This table holds calculated density of states near the Fermi level and work function for 8 films that contain palladium. The method is PBE, and the program is Quantum ESPRESSO.

```
crystal        crystal structure                     film  DOS within 0.2 eV of the Fermi level (states/eV per atom)  work function (eV)
Au2Pd7(110)                    –  12 Å, Au at the surface                                                      1.716                 5.2
Pd2Pt(110)                     –   8 Å, Pt at the surface                                                      2.306                 5.4
Ca2CdPd(010)                   –   8 Å, Ca at the surface                                                      0.595                 2.8
CoPdSiGe(110)               P4mm                    4.6 Å                                                      0.849                 4.8
AgPd2(110)                     –   8 Å, Ag at the surface                                                      1.280                 4.5
Al2AgPd(110)             Heusler                    8.9 Å                                                      0.300                 4.5
PdBi(11-20)            NiAs type                    6.5 Å                                                      0.822                 4.4
FePd(11-20)              WC type                    8.2 Å                                                      0.840                 4.4
```

Crystals with a higher density of states near the Fermi level mostly have a larger work function too. Al2AgPd(110) and PdBi(11-20) are one counterexample. The density of states near the Fermi level of PdBi(11-20) (0.822 states/eV per atom) is higher than that of Al2AgPd(110) (0.300 states/eV per atom), but the work function of PdBi(11-20) (4.4 eV) is smaller than that of Al2AgPd(110) (4.5 eV). The density of states near the Fermi level ranges from 0.300 states/eV per atom for Al2AgPd(110) up to 2.306 states/eV per atom for Pd2Pt(110).